This table gives calculated volume per atom, formation energy and band gap on the k-point mesh for 10 crystals that contain fluorine. The method is PBE+U, and the program is VASP. A gap below 0.1 eV counts as zero.

```
crystal              volume per atom (Å³)  formation energy (eV/atom)  gap on the k-point mesh (eV)
RbVAgF6 (Imma)                      17.13                      −2.689                          0.00
LiV2PbF9 (C2/c)                     14.01                      −3.096                          2.52
Li2MnOF3 (C2/m)                     10.71                      −2.819                          1.67
TlNi5F12 (Cmmm)                     12.65                      −2.247                          0.00
MnInF4 (I4/mcm)                     16.19                      −2.491                          0.00
Rb4VCu3F12 (I4/mmm)                 15.33                      −2.585                          0.00
FeCu2F5 (C2/c)                      12.67                      −1.948                          0.00
KFeNiF6 (C2/c)                      15.59                      −2.674                          3.29
Ba2MnFeF8 (P2_1/m)                  16.54                      −3.471                          3.34
Li2CoF5 (C2/c)                      10.69                      −2.727                          2.14
```

With almost equal formation energies (−2.689 eV/atom and −2.727 eV/atom), RbVAgF6 and Li2CoF5 still differ clearly in band gap on the k-point mesh, at 0.00 eV and 2.14 eV. The formation energy and the band gap on the k-point mesh tend to move in opposite directions: a higher formation energy usually comes with a smaller band gap on the k-point mesh.

Compare KFeNiF6 with Li2MnOF3: a higher formation energy for KFeNiF6 (−2.674 eV/atom against −2.819 eV/atom) comes with a larger band gap on the k-point mesh (3.29 eV against 1.67 eV). Among the 3 crystals that contain iron, the mean band gap on the k-point mesh is 2.21 eV. The other crystals give a mean of 0.90 eV.